Below are Poisson's ratio, formation energy, bulk modulus and transverse speed of sound for 8 crystals that contain hafnium. These are calculated values, obtained with PET-MAD-S 1.6 in UPET.

```json
[
  {"crystal": "HfPtSi2", "structure": "Pmc2_1", "Poisson's ratio": 0.323, "formation energy (eV/atom)": -0.5690, "bulk modulus (GPa)": 146.8, "transverse speed of sound (km/s)": 2.3},
  {"crystal": "ZrHfSi2", "structure": "P4/mmm", "Poisson's ratio": 0.342, "formation energy (eV/atom)": -0.6505, "bulk modulus (GPa)": 124.2, "transverse speed of sound (km/s)": 2.5},
  {"crystal": "HfP2S6", "structure": "Fdd2", "Poisson's ratio": 0.284, "formation energy (eV/atom)": -0.8394, "bulk modulus (GPa)": 12.6, "transverse speed of sound (km/s)": 1.5},
  {"crystal": "Hf6AlSiC4", "structure": "P-6m2", "Poisson's ratio": 0.208, "formation energy (eV/atom)": -0.9515, "bulk modulus (GPa)": 158.2, "transverse speed of sound (km/s)": 3.2},
  {"crystal": "HfTiSe4", "structure": "Pc", "Poisson's ratio": 0.316, "formation energy (eV/atom)": -1.2109, "bulk modulus (GPa)": 86.4, "transverse speed of sound (km/s)": 2.3},
  {"crystal": "ZrHf3SiCN2", "structure": "P1", "Poisson's ratio": 0.243, "formation energy (eV/atom)": -1.2633, "bulk modulus (GPa)": 162.0, "transverse speed of sound (km/s)": 3.1},
  {"crystal": "Hf5CN4", "structure": "C2/m", "Poisson's ratio": 0.232, "formation energy (eV/atom)": -1.7954, "bulk modulus (GPa)": 224.1, "transverse speed of sound (km/s)": 3.3},
  {"crystal": "Sc3HfN4", "structure": "Pm-3m", "Poisson's ratio": 0.181, "formation energy (eV/atom)": -2.2119, "bulk modulus (GPa)": 223.4, "transverse speed of sound (km/s)": 5.2}
]
```

A higher formation energy tends to go with a higher Poisson's ratio. This is a tendency, not a strict rule. The tendency does not hold for Hf6AlSiC4 and ZrHf3SiCN2. Here Hf6AlSiC4 has the higher formation energy, -0.9515 eV/atom against -1.2633 eV/atom, but a lower Poisson's ratio, 0.208 against 0.243. HfPtSi2 has the highest formation energy in the table, at -0.5690 eV/atom. Sc3HfN4 has the lowest, at -2.2119 eV/atom. Splitting the table, the 3 crystals that contain nitrogen average -1.7569 eV/atom in formation energy. The others average -0.8443 eV/atom.